The table below lists the maximum gap near the Fermi level and substitution energy of 10 point defects in crystals that contain silicon, all calculated with PBE in Quantum ESPRESSO 7.5.

| crystal | crystal structure | defect | max. gap near the Fermi level (eV) | substitution energy (eV) |
|---|---|---|---|---|
| ScNbSi2O8 | I-4m2 | In-doped, cell of 36 atoms | 2.70 | 7.5 |
| SiO2 | R32 | Ga-doped, cell of 27 atoms | 4.98 | 5.6 |
| Al2Ga2SiO8 | Cm | Ge-doped, cell of 26 atoms | 2.25 | 5.5 |
| Si3N4 | P31c | Ga-doped, cell of 28 atoms | 4.69 | 3.8 |
| Si2N2O | Cmc2_1 | C-doped, cell of 30 atoms | 3.40 | 3.5 |
| SiGe3N4O2 | P1 | Se-doped, cell of 30 atoms | 2.08 | 3.4 |
| MgSiO3 | Imm2 | Ge-doped, cell of 30 atoms | 4.02 | 3.1 |
| Si2PbC3 | Imm2 | Ge-doped, cell of 30 atoms | 0.82 | 1.3 |
| Si2Ge | P-3m1 | As-doped, cell of 24 atoms | 0.39 | 0.5 |
| Si7Sn | P-4m2 | Ga-doped, cell of 32 atoms | 0.29 | 0.4 |

Crystals with a larger maximum gap near the Fermi level mostly show a higher substitution energy too, although not every pair need follow this. The trend does not hold for Ga-doped Si3N4 and In-doped ScNbSi2O8. Although the maximum gap near the Fermi level of Ga-doped Si3N4 is larger (4.69 eV versus 2.70 eV), its substitution energy (3.8 eV) is lower than that of In-doped ScNbSi2O8 (7.5 eV). The mean substitution energy is 4.8 eV among the 6 entries that contain oxygen and 1.5 eV among those that do not.

The energies below are for neutral defects, where atoms are exchanged with the pure elements.